## Calculated density of states near the Fermi level and work function for films with (100) faces

The table below lists the density of states near the Fermi level and work function of 14 films with (100) faces, calculated with PBEsol in CP2K. The relaxation of the structures was done separately, with PBE, before these calculations.

```
crystal,crystal structure,film,DOS within 0.2 eV of the Fermi level (states/eV per atom),work function (eV)
NbMo(100),Cmmm,9.7 Å,1.28,3.56
Hf4CdPt(100),C2/m,11.5 Å,1.20,4.20
NbW2(100),I4/mmm,6.4 Å,0.92,4.32
GaNi2As(100),Pmn2_1,3.5 Å,0.87,4.57
Ti3MoN2(100),Imm2,4.2 Å,0.84,3.38
TiTaS2(100),Imm2,8.2 Å,0.81,3.91
Ru2SbP(100),Pmn2_1,7.9 Å,0.79,4.79
YCoCuP2(100),I-4m2,5.8 Å,0.73,4.29
Ni2B(100),I4/mcm,7.5 Å,0.70,4.25
WAs2(100),C2/m,4.0 Å,0.58,4.57
WMoSi4(100),C2/m,7.9 Å,0.56,4.57
CoPtSiGe(100),P2_1,9.6 Å,0.55,4.71
Ni2SiGe(100),Pmn2_1,6.8 Å,0.45,4.74
Cu5Pd(100),C2/m,19.0 Å,0.36,4.91
```

The smallest work function belongs to Ti3MoN2(100), at 3.38 eV. The largest belongs to Cu5Pd(100), at 4.91 eV. There is a general tendency for the work function to fall as the density of states near the Fermi level rises, though not in every case.

Compare GaNi2As(100) and Ni2B(100): the density of states near the Fermi level is higher for GaNi2As(100) (0.87 states/eV per atom, against 0.70 states/eV per atom), but the work function is larger (4.57 eV, against 4.25 eV). For the 3 crystals that contain molybdenum, the average work function is 3.84 eV. For all the others it is 4.48 eV.